# Films that contain carbon, calculated work function and density of states near the Fermi level

Entries: 9 films that contain carbon. For each, work function and density of states near the Fermi level as calculated with r2SCAN+rVV10 (VASP 6.6.1). Structures relaxed beforehand with r2SCAN.

```
crystal         crystal structure    film  work function (eV)  DOS within 0.2 eV of the Fermi level (states/eV per atom)
ZrTiCN(110)                P4/mmm   9.0 Å               3.126                                                      0.260
TiVCN(110)                 P4/mmm   6.2 Å               3.584                                                      0.645
TaC(001)                rock salt  11.1 Å               3.657                                                      0.311
ZrC(001)                rock salt  14.0 Å               4.137                                                      0.148
Si2GeSnC2(100)              I-4m2   6.9 Å               4.606                                                      0.221
Ta2NbCN2(010)                Amm2  18.3 Å               4.631                                                      0.323
TiC(001)                rock salt  12.9 Å               4.634                                                      0.120
MoSiC2(11-20)                P3m1   6.2 Å               4.647                                                      0.284
RuC2(100)                    Pmmn   6.4 Å               4.790                                                      0.597
```

Work function versus density of states near the Fermi level: no discernible pattern. Range of density of states near the Fermi level: from 0.120 states/eV per atom for TiC(001) to 0.645 states/eV per atom for TiVCN(110).